## Mean nearest-neighbour distance and density of crystals of two elements

This table covers mean nearest-neighbour distance and density for 9 crystals of two elements. The numbers come from calculations. They were run in VASP with SCAN.

```
crystal	mean nearest-neighbour distance (Å)	density (g/cm³)
NaAu (CsCl type)	2.9721	9.0
HfRh3 (Cu3Au type)	2.7473	13.8
IrSi (CsCl type)	2.5546	14.3
Si2Sn (P3m1)	2.4366	4.0
Mo2B (I4/mcm)	2.3728	9.3
CdO (wurtzite)	2.1940	6.5
ScN (zinc blende)	2.1132	3.4
NbB2 (P6/mmm)	2.0036	6.9
Al2O3 (R3m)	1.8603	3.8
```

Compare the density with the mean nearest-neighbour distance. Crystals with a higher density mostly have a larger mean nearest-neighbour distance too. This is a tendency, not a rule. Not every pair fits. IrSi has the higher density, 14.3 g/cm³ compared with 9.0 g/cm³ for NaAu. Its mean nearest-neighbour distance, 2.5546 Å, is smaller than the 2.9721 Å of NaAu.